Calculations with WC, run in Elk, gave the band gaps of 10 crystals of two elements, which are listed in the table. All structures used here had first been relaxed with PBE+D3(BJ). The mean atomic mass was taken from the chemical formula and was not calculated.

<table>
<tr><th>crystal</th><th>structure</th><th>band gap (eV)</th><th>mean atomic mass (u)</th></tr>
<tr><td>HfTe2</td><td>CdI2 type</td><td>0.00</td><td>145</td></tr>
<tr><td>RhTe2</td><td>CdI2 type</td><td>0.00</td><td>119</td></tr>
<tr><td>ZrTe2</td><td>CdI2 type</td><td>0.00</td><td>115</td></tr>
<tr><td>In2Se3</td><td>R-3m</td><td>0.00</td><td>93</td></tr>
<tr><td>In2Se3</td><td>P3m1</td><td>0.00</td><td>93</td></tr>
<tr><td>HfS2</td><td>CdI2 type</td><td>0.75</td><td>81</td></tr>
<tr><td>HfS2</td><td>P6_3mc</td><td>0.86</td><td>81</td></tr>
<tr><td>InS</td><td>C2/m</td><td>0.64</td><td>73</td></tr>
<tr><td>SnS2</td><td>P6_3mc</td><td>0.96</td><td>61</td></tr>
<tr><td>MgCl2</td><td>R-3m</td><td>5.46</td><td>32</td></tr>
</table>

Crystals with a larger band gap mostly had a lower mean atomic mass. The tendency did not hold for HfS2 (P6_3mc) and InS. Although the band gap of HfS2 (P6_3mc) was larger (0.86 eV, compared with 0.64 eV), its mean atomic mass came out higher (81 u, compared with 73 u).